Calculated volume per atom, maximum atomic spin moment and formation energy for crystals of four elements

I ran PBE+U calculations in VASP 6.6.1 on 10 crystals of four elements, and the table below collects their volume per atom, maximum atomic spin moment and formation energy.

| crystal | volume per atom (Å³) | max. spin moment of an atom (μB) | formation energy (eV/atom) |
|---|---|---|---|
| RbSc2VF10 (Pmma) | 14.69 | 1.89 | -3.834 |
| BaVBO5 (P3_221) | 14.54 | 0.00 | -2.903 |
| SrMnInF7 (C2/c) | 14.38 | 4.66 | -3.240 |
| MnBi2O2F5 (P-1) | 13.68 | 3.87 | -2.436 |
| Ca7MnPt2O12 (R32) | 12.93 | 4.58 | -2.619 |
| BaLaV2O6 (P4/mmm) | 12.58 | 1.44 | -3.051 |
| V4FeCoO8 (I-4m2) | 11.33 | 3.72 | -2.247 |
| LiFe3O2F6 (P2_1/c) | 11.16 | 4.35 | -2.500 |
| Zn3FeSi2O8 (P2_1/c) | 11.12 | 3.75 | -2.343 |
| Li2CrCoO4 (Imma) | 8.62 | 2.90 | -2.079 |

As a rule, the formation energy is lower where the volume per atom is larger, with some exceptions. Compare MnBi2O2F5 with BaLaV2O6: MnBi2O2F5 has the larger volume per atom (13.68 Å³ versus 12.58 Å³), but a formation energy (-2.436 eV/atom) that is higher than that of BaLaV2O6 (-3.051 eV/atom). Averaged over the 3 crystals that contain iron, the volume per atom is 11.20 Å³, against 13.06 Å³ for the rest. For volume per atom, the range runs from 8.62 Å³ for Li2CrCoO4 up to 14.69 Å³ for RbSc2VF10.